Listed below are the maximum atomic spin moment and degree of spin polarisation near the Fermi level of 8 crystals of space group Cm, as calculated with r2SCAN using VASP. The column for the mean atomic mass contains no calculated results, since this quantity is determined by the formula.

| crystal | max. spin moment of an atom (μB) | degree of spin polarisation (%) | mean atomic mass (u) |
|---|---|---|---|
| FeRuBi2O6 | 4.0 | 99.8 | 67.09 |
| FeRuSb2O6 | 4.1 | 99.8 | 49.64 |
| Co2Ni | 1.9 | 69.7 | 58.85 |
| Ti2FeRuO6 | 3.7 | 62.5 | 34.86 |
| Ti3CrCN3 | 2.4 | 31.1 | 31.20 |
| Al4Co2Ni | 0.9 | 23.9 | 40.64 |
| Al4Co2Pt | 1.1 | 21.0 | 60.12 |
| Ni2Pt3Ir5 | 0.9 | 9.8 | 166.37 |

Among the crystals in the table, 3 contain oxygen. Their mean maximum atomic spin moment is 3.9 μB, while that of the others is 1.4 μB. Where the maximum atomic spin moment is larger, the degree of spin polarisation near the Fermi level is mostly higher too. Counter to this tendency, the degree of spin polarisation near the Fermi level of Ti2FeRuO6 (62.5 %) is lower than that of Co2Ni (69.7 %), even though the maximum atomic spin moment of Ti2FeRuO6 is larger (3.7 μB vs 1.9 μB).